**Calculated band gap and effective hole mass of crystals of space group R3m**

The table lists the band gap and effective hole mass of 15 crystals of space group R3m, calculated with r2SCAN in VASP. Structural relaxation preceded these calculations and used rev-vdW-DF2. Unlike the other columns, the mean atomic mass comes from the formula, not from the calculations.

```
crystal     band gap (eV)  hole mass (mₑ)  mean atomic mass (u)
AgPO3                1.68           2.989                    37
ZnSnS2               1.14           0.663                    62
GeBi2Te3Se           0.43           0.174                   136
GaInAsCl             1.14           0.294                    74
GeSb2Te3S            0.40           0.094                   104
ScGeBiTe4            0.84           0.208                   120
PbSnS2               1.00           0.422                    98
InPO3                1.37           1.012                    39
GeSnBi2Te5           0.35           0.534                   139
CdSnS2               0.94           0.814                    74
GeBi2Te4             0.39           0.384                   143
AlInAsCl             1.39           0.775                    63
LaAgNCl              1.95           1.242                    74
SnBiSbTe4            0.42           0.070                   137
NaPO3                3.36           2.241                    20
```

Ordered by band gap, the crystals fall roughly into the same order of effective hole mass. GeBi2Te3Se is an exception: its band gap is larger than that of GeSnBi2Te5 (0.43 eV against 0.35 eV), yet its effective hole mass is smaller (0.174 mₑ against 0.534 mₑ). The smallest effective hole mass, 0.070 mₑ, belongs to SnBiSbTe4, and the largest, 2.989 mₑ, to AgPO3. Averaged over the 3 crystals that contain phosphorus, the effective hole mass is 2.081 mₑ, against 0.473 mₑ for the rest. Some of the crystals considered exist only on paper, and calculations of this kind cannot show whether all of them can be made.